## Table of density, formation energy and volume per atom for crystals that contain cadmium

Here we give the density, formation energy and volume per atom of 7 crystals that contain cadmium. The values come from PET-MAD-S 1.6+D3(BJ) calculations in UPET 0.3.1. The mean atomic mass needs no calculation. The formula fixes it.

```
crystal     structure  mean atomic mass (u)  density (g/cm³)  formation energy (eV/atom)  volume per atom (Å³)
Ca2CdSnF8        P4mm                 38.60              4.5                       -3.18                14.242
ZnCd2S3            C2                 64.40              4.7                       -0.92                22.873
Zn2Cd2TeS3       Pmm2                 72.42              5.0                       -0.81                24.039
Cd2PCl           P3m1                 72.81              4.5                       -0.50                27.148
CdBrCl             Cm                 75.92              4.7                       -1.33                26.894
CdSe         wurtzite                 95.69              5.6                       -0.74                28.344
Cd4Te3Se       P6_3mc                113.93              5.7                       -0.58                32.955
```

The formation energy and the volume per atom tend to rise together. A higher formation energy usually comes with a larger volume per atom. Compare ZnCd2S3 and CdBrCl: formation energy -0.92 eV/atom and -1.33 eV/atom, volume per atom 22.873 Å³ and 26.894 Å³. Here the crystal with the higher formation energy has the smaller volume per atom, against the trend.